Density and volume per atom of crystals that contain tungsten

Below are the density and volume per atom of 14 crystals that contain tungsten. None of these numbers are measured. They come from PBE calculations done in the unnamed code. The mean atomic mass in the table is not a calculated result. It follows directly from the formula.

```
crystal           mean atomic mass (u)  density (g/cm³)  volume per atom (Å³)
Al6W (P6_3/m)                     49.4             5.18                 15.83
K3RuW (R3)                        80.4             5.28                 25.29
TiW3C4 (P4/mmm)                   80.9            12.95                 10.38
WSe4 (Pm-3m)                      99.9             7.04                 23.59
Zr2WGe2 (P6/mmm)                 102.3             7.26                 23.39
WSe3 (ReO3 type)                 105.2             5.79                 30.18
WMo4 (I4/m)                      113.5            11.89                 15.86
WSe2 (P-1)                       113.9             7.79                 24.28
ScW (CsCl type)                  114.4            10.27                 18.49
ZnW (Fd-3m)                      124.6            13.47                 15.36
MnW2BiN (P4mm)                   129.1            13.03                 16.45
CuW2 (P6/mmm)                    143.7            15.43                 15.47
GaW2 (P6/mmm)                    145.8            14.79                 16.37
WTe (CsCl type)                  155.7            13.93                 18.56
```

Looking at the density, the range runs from 5.18 g/cm³ for Al6W up to 15.43 g/cm³ for CuW2. Crystals with a higher mean atomic mass tend to have a higher density as well, though this is a tendency rather than a strict rule. An example that does not fit is WSe3 against TiW3C4: 105.2 u against 80.9 u in mean atomic mass, but 5.79 g/cm³ against 12.95 g/cm³ in density, so the density of WSe3 is lower. The volume per atom explains why WSe3 is less dense than TiW3C4 despite its heavier atoms. In WSe3 it is 30.18 Å³, in TiW3C4 it is 10.38 Å³, and density is mean atomic mass divided by that volume. Another exception shows up when WTe is compared with CuW2. The mean atomic mass of WTe is higher, 155.7 u against 143.7 u, yet its density is lower: 13.93 g/cm³ for WTe and 15.43 g/cm³ for CuW2. WTe ends up less dense even though its atoms weigh more on average. They are simply spread out more, with a volume per atom of 18.56 Å³ against 15.47 Å³ for CuW2. Because density is mean atomic mass over volume per atom, this is enough to put WTe below CuW2. The mean density is 6.87 g/cm³ for the 3 crystals that contain selenium and 11.23 g/cm³ for all the others. The mean atomic mass is almost identical for K3RuW (80.4 u) and TiW3C4 (80.9 u), while the density is quite different: 5.28 g/cm³ against 12.95 g/cm³. With PBE, volumes usually come out a little larger than measured, so the densities end up slightly low.